Computed volume per atom, formation energy and maximum atomic spin moment for a set of crystals that contain oxygen

For 9 crystals that contain oxygen, the volume per atom, formation energy and maximum atomic spin moment were calculated with PBE+U in VASP and are given in the table. The mean atomic mass is not a calculated result. It follows from the formula.

| crystal | structure | volume per atom (Å³) | mean atomic mass (u) | formation energy (eV/atom) | max. spin moment of an atom (μB) |
|---|---|---|---|---|---|
| Mg2NbFeO6 | P2_1/m | 10.7 | 29.3 | −2.667 | 4.3 |
| CrNi2O5 | Cmcm | 10.9 | 31.2 | −1.289 | 2.2 |
| ZnCoRhO4 | P4_122 | 11.2 | 41.6 | −1.380 | 2.6 |
| LiCrW2O8 | C2/c | 11.3 | 46.2 | −2.290 | 2.9 |
| YMnGe2O7 | Cmme | 11.7 | 36.5 | −2.562 | 3.9 |
| MnCo3P4O16 | Pm | 11.7 | 25.5 | −2.170 | 3.9 |
| Fe2HgP2O8 | Fddd | 12.9 | 38.6 | −2.070 | 3.8 |
| BaCrNiO4 | Pmmn | 13.8 | 44.6 | −2.128 | 2.7 |
| CsCoMo2O8 | P-1 | 19.3 | 42.6 | −1.961 | 3.1 |

Crystals with a higher formation energy mostly have a smaller maximum atomic spin moment. Compare Fe2HgP2O8 with LiCrW2O8: formation energy −2.070 eV/atom against −2.290 eV/atom, maximum atomic spin moment 3.8 μB against 2.9 μB. The formation energy of Fe2HgP2O8 is higher, yet its maximum atomic spin moment is larger. One more exception: for CsCoMo2O8 the formation energy is higher than for BaCrNiO4, −1.961 eV/atom compared with −2.128 eV/atom, but the maximum atomic spin moment is larger, 3.1 μB compared with 2.7 μB.